**Band gap, ionisation energy and electron affinity for a set of films with (010) faces**

This table covers 15 films with (010) faces. For each, it gives the band gap, ionisation energy and electron affinity, calculated with revPBE in GPAW 26.7.0. The structures come from an earlier relaxation with PBEsol.

```
crystal             crystal structure    film  band gap (eV)  ionisation energy (eV)  electron affinity (eV)
HfO2(010)                      P2_1/c   5.2 Å          1.882                     3.6                    1.76
Li2PdO2(010)                     Immm   7.6 Å          1.051                     3.8                    2.75
Sc2GaN3(010)                     Immm   4.5 Å          1.338                     3.9                    2.52
Ge3Sn3Te3SeS2(010)                 Cm  18.6 Å          0.570                     4.3                    3.76
Na2CdSnSe4(010)                  C2/m   9.9 Å          0.536                     4.7                    4.19
GaIn2AsP2(010)                   Imm2   8.2 Å          1.090                     4.9                    3.84
Na2CuF4(010)                   P2_1/c  13.8 Å          1.137                     5.1                    3.97
Ga2InP3(010)                     Imm2  17.7 Å          0.939                     5.2                    4.28
Al3As2P(010)                       Cc   6.0 Å          0.240                     5.3                    5.03
AlGa3As2P2(010)                    Cm   3.9 Å          1.841                     5.4                    3.58
Li2AgCl3(010)                    Immm  13.1 Å          2.990                     5.5                    2.49
Si2GeN4(010)                   P2_1/m   4.4 Å          0.759                     5.8                    5.02
ZrHfO4(010)                      Pmmn   3.6 Å          3.695                     5.9                    2.23
YNbO4(010)                       P2/c  10.8 Å          3.222                     6.9                    3.66
SiO2(010)                      Pna2_1  10.6 Å          3.959                     7.9                    3.94
```

The band gap is largest for SiO2(010), at 3.959 eV, and smallest for Al3As2P(010), at 0.240 eV. The band gap largely runs against the electron affinity. Crystals with a larger electron affinity mostly show a smaller band gap. Compare SiO2(010) with Sc2GaN3(010). The electron affinity of SiO2(010) is larger, at 3.94 eV against 2.52 eV. But its band gap is larger, at 3.959 eV against 1.338 eV. On average, the band gap is 2.762 eV for the 5 crystals that contain oxygen. For the rest, it is 1.144 eV. The electron affinity of Sc2GaN3(010) (2.52 eV) is close to that of Li2AgCl3(010) (2.49 eV). The band gap, however, is 1.338 eV for Sc2GaN3(010) and 2.990 eV for Li2AgCl3(010).